The electron affinity and minimum direct gap tabulated here were calculated for 10 films with (11-20) faces. The calculations used HSE06 and were run in the unnamed plane-wave code. Each structure had already been relaxed with PBEsol, and these calculations were performed on the resulting geometries.

| crystal | crystal structure | film | electron affinity (eV) | minimum direct gap (eV) |
|---|---|---|---|---|
| Al2SbP(11-20) | R3m | 6.2 Å | 5.0 | 0.5 |
| ZnHgSeS(11-20) | R3m | 16.3 Å | 4.5 | 1.7 |
| GaAgBrN(11-20) | R3m | 5.0 Å | 4.5 | 1.8 |
| CdHgTeS(11-20) | R3m | 4.4 Å | 3.5 | 2.4 |
| Mg2ZnO3(11-20) | P-3m1 | 6.0 Å | 2.8 | 2.8 |
| MgZn4Se4S(11-20) | R3m | 8.0 Å | 3.3 | 3.2 |
| MgZnSe2(11-20) | R3m | 8.2 Å | 3.3 | 3.3 |
| ScZnInO4(11-20) | R3m | 8.5 Å | 2.9 | 3.4 |
| LiCuBrCl(11-20) | P3m1 | 15.5 Å | 2.6 | 3.6 |
| Cd2H2BrClO2(11-20) | P3m1 | 3.7 Å | 3.5 | 4.8 |

Crystals with a larger minimum direct gap tend, on the whole, to have a smaller electron affinity. One departure from the trend involves Cd2H2BrClO2(11-20) and Mg2ZnO3(11-20). The minimum direct gap is 4.8 eV for Cd2H2BrClO2(11-20) and 2.8 eV for Mg2ZnO3(11-20), whereas the electron affinity is 3.5 eV and 2.8 eV respectively, so the electron affinity of Cd2H2BrClO2(11-20) is larger despite its larger minimum direct gap. Among the crystals that contain oxygen, 3 in all, the mean electron affinity comes to 3.1 eV, whereas the other entries give a mean of 3.8 eV.